I used VASP 6.6.1 with r2SCAN to calculate the volume per atom and band gap for 14 crystals of space group Pm that contain antimony. The table gives the values I obtained. I added the mean atomic mass for comparison. It is taken from the formula and is not an output of the calculations.

```
crystal        volume per atom (Å³)  mean atomic mass (u)  band gap (eV)
In3Ag3BiSb                   24.707                124.85          0.000
In3Ag3SnSb                   23.947                113.57          0.000
AlIn7Sb7As                   33.600                109.87          0.000
Al2Ga3In5Sb10                32.064                102.74          0.254
GaIn2BSb4                    29.022                 99.65          0.000
AlIn2Sb2As                   30.882                 95.84          0.302
AlIn5Sb4N2                   26.356                 93.01          0.000
Al2GaInSb3As                 28.895                 84.84          0.421
AlInSbAs                     28.798                 84.62          0.437
Al3GaSb4                     29.381                 79.71          0.873
Al5InSb5As                   29.277                 77.79          1.076
Al8SbAs7                     23.635                 53.88          1.631
AlGa3SbPN2                   17.977                 52.11          0.000
Al6Sb2AsP3                   23.607                 47.77          1.010
```

- In general I found that a higher mean atomic mass goes together with a smaller band gap, but not in every case.
- An example that breaks the pattern is Al2GaInSb3As compared with AlGa3SbPN2. Its mean atomic mass (84.84 u) is higher than that of AlGa3SbPN2 (52.11 u), and still its band gap (0.421 eV) is larger than the 0.000 eV of AlGa3SbPN2.
- Averaged over the 10 crystals that contain indium, the band gap is 0.249 eV. For the remaining crystals the average is 0.879 eV.

Whether all of these crystals can be made is not something calculations of this kind can show, and some are known only on paper.